Calculations with MACE-MPA-0 in MACE 0.3.16 were carried out for 9 crystals that contain germanium, and the resulting volume per atom and maximum zone-centre phonon frequency without LO shift are collected in the table. Unlike the other columns, the mean atomic mass is taken from the formula rather than from the calculations.

```
crystal,structure,volume per atom (Å³),mean atomic mass (u),"max. phonon at Γ, no LO shift (cm⁻¹)"
Ge2BiSb3Te8,C222,32.65,124.3,141
SiGe2PbTe5,Cm,31.27,113.2,241
Si9Ge,I-4,20.70,32.5,414
Ti2GeO6,C2,18.18,29.4,882
LaIr3Ge2,P6/mmm,17.93,143.5,230
Ge5C3,P-43m,14.59,49.9,538
WSiGe,P3_212,14.19,94.9,327
TiCoSiGe,Pmn2_1,13.55,51.9,329
Co2NiGe,Heusler,11.30,62.3,214
```

In terms of maximum zone-centre phonon frequency without LO shift, Ti2GeO6 comes out on top with 882 cm⁻¹, and Ge2BiSb3Te8 at the bottom with 141 cm⁻¹. Maximum zone-centre phonon frequency without LO shift and mean atomic mass run roughly against each other: the crystals with a higher maximum zone-centre phonon frequency without LO shift mostly have a lower mean atomic mass. Exceptions exist, such as SiGe2PbTe5 compared with Co2NiGe. The maximum zone-centre phonon frequency without LO shift of SiGe2PbTe5 (241 cm⁻¹) is higher than that of Co2NiGe (214 cm⁻¹), but its mean atomic mass (113.2 u) is higher than 62.3 u.